## Computed values of change in volume per atom and density of states near the Fermi level for point defects in crystals that contain titanium

For 18 point defects in crystals that contain titanium, the change in volume per atom and density of states near the Fermi level were computed at the PBEsol level with VASP. The results are collected in the table.

| crystal | crystal structure | defect | change in volume (%) | DOS within 0.4 eV of the Fermi level (states/eV per atom) |
|---|---|---|---|---|
| Ti4TaC5 | R-3m | 6.67% N | -0.314 | 0.24 |
| Ti2Al5 | R-3m | 5% Si | -0.753 | 0.65 |
| Ti3TaSi4 | Pmmm | 12.5% As | 2.070 | 0.57 |
| Ti2CN | R-3m | S-doped, cell of 28 atoms | 3.873 | 0.33 |
| ZrTi4N5 | Immm | 20% O | 0.151 | 0.47 |
| Ti3WC4 | R-3m | 16.7% V | -1.423 | 0.34 |
| TiMoCN | P3m1 | Si-doped, cell of 32 atoms | 3.396 | 0.49 |
| ZrTiN2 | P2/m | 25% Hf | -0.396 | 0.38 |
| ZrHf2Ti4N7 | I4mm | 14.3% Cl | 12.518 | 0.42 |
| ZrHf4TiN6 | Cm | 12.5% Nb | -0.710 | 0.33 |
| Ti3Co3SiGe2 | P-6 | Ga-doped, cell of 27 atoms | 0.131 | 0.73 |
| HfTi3N4 | Cmmm | 16.7% Zr, +1% biaxial strain in the (001) plane | 1.963 | 0.40 |
| HfTiN2 | P4/mmm | O-doped, cell of 32 atoms | 0.378 | 0.38 |
| TiNbAlC | P-3m1 | Ta-doped, cell of 32 atoms | 0.154 | 0.33 |
| Ti3NiSi4 | Pm | 25% Ge | 1.710 | 0.55 |
| Zr2Hf2TiN5 | R-3m | 6.67% B | 1.289 | 0.33 |
| TiAg | P4/nmm | 25% Hf | 3.823 | 0.55 |
| Ti5Ga4 | P6_3/mcm | 10% Hf | 1.918 | 1.03 |

For these crystals, the change in volume per atom cannot be judged from the density of states near the Fermi level, as no clear trend is seen. Of all entries, the density of states near the Fermi level is highest for Ti5Ga4 with 10% Hf (1.03 states/eV per atom) and lowest for Ti4TaC5 with 6.67% N (0.24 states/eV per atom).